### Table: band gap, mean nearest-neighbour distance and lattice parameter c of crystals of space group Amm2

The table lists the band gap, mean nearest-neighbour distance and lattice parameter c of 10 crystals of space group Amm2, calculated with PBEsol+D3 in SIESTA.

\begin{tabular}{lrrr}
\hline
crystal & band gap (eV) & mean nearest-neighbour distance (Å) & c (Å) \\
\hline
Ga2In2SbP3 & 0.00 & 2.47 & 11.7272 \\
AlGa3Bi2P2 & 0.00 & 2.49 & 11.8550 \\
AlGa3Sb2P2 & 0.27 & 2.46 & 11.5960 \\
SnH5CI3N2 & 0.33 & 1.69 & 8.7988 \\
SnH5CBr3N2 & 0.61 & 1.62 & 8.4992 \\
MgSn3O4 & 0.71 & 2.12 & 9.1435 \\
AlGa3As2P2 & 1.19 & 2.39 & 11.1160 \\
Mg3CdO4 & 1.69 & 2.00 & 8.1953 \\
Mg3CdSe4 & 1.92 & 2.55 & 10.0506 \\
NaLiMg2F6 & 6.85 & 2.02 & 9.6794 \\
\hline
\end{tabular}

Of the crystals in the table, Mg3CdSe4 has the largest mean nearest-neighbour distance, at 2.55 Å, and SnH5CBr3N2 has the smallest mean nearest-neighbour distance, at 1.62 Å. There is a positive tendency: where the lattice parameter c is larger, the mean nearest-neighbour distance is usually larger. Compare Ga2In2SbP3 and Mg3CdSe4: the lattice parameter c is 11.7272 Å for Ga2In2SbP3 and 10.0506 Å for Mg3CdSe4, so Ga2In2SbP3 has the larger lattice parameter c. Its mean nearest-neighbour distance is nevertheless smaller, at 2.47 Å against 2.55 Å. Replacing one element by the next heavier one in its group raises the mean nearest-neighbour distance at every step: AlGa3As2P2 2.39 Å, AlGa3Sb2P2 2.46 Å, AlGa3Bi2P2 2.49 Å.